# Table of maximum shift of a host atom and maximum gap near the Fermi level for point defects in crystals that contain silicon

This table holds calculated maximum shift of a host atom and maximum gap near the Fermi level for 8 point defects in crystals that contain silicon. I ran the calculations in VASP 6.6.1 at the r2SCAN level.

| crystal | crystal structure | defect | max. shift of a host atom (Å) | max. gap near the Fermi level (eV) |
|---|---|---|---|---|
| TiSi2GeO8 | Immm | Si vacancy, cell of 35 atoms | 0.378 | 1.680 |
| Si2N2O | Cmc2_1 | O vacancy, cell of 29 atoms | 0.255 | 4.907 |
| Si5Ge3 | Cmm2 | Si-on-Ge antisite (next to 1 Ge and 3 Si), cell of 32 atoms | 0.037 | 0.627 |
| Mg2Si | antifluorite | Mg vacancy, cell of 47 atoms | 0.187 | 0.495 |
| SiGeSn2O8 | C2 | Sn interstitial, cell of 25 atoms | 0.763 | 1.686 |
| Cd4SiGeO8 | P2/m | Si-on-Cd antisite (site 1 of 2), cell of 28 atoms | 0.508 | 1.147 |
| TiSi4C5 | Cm | C-on-Si antisite (site 4 of 4), cell of 30 atoms | 0.234 | 1.602 |
| SiGe2 | Pmn2_1 | Si-on-Ge antisite (next to 4 Ge), cell of 24 atoms | 0.042 | 0.821 |

Crystals with a larger maximum shift of a host atom mostly have a larger maximum gap near the Fermi level as well. One deviation concerns the Si-on-Cd antisite in Cd4SiGeO8 and the O vacancy in Si2N2O: with 0.508 Å against 0.255 Å, the Si-on-Cd antisite in Cd4SiGeO8 has the larger maximum shift of a host atom, yet its maximum gap near the Fermi level, 1.147 eV, is smaller than the 4.907 eV of the O vacancy in Si2N2O.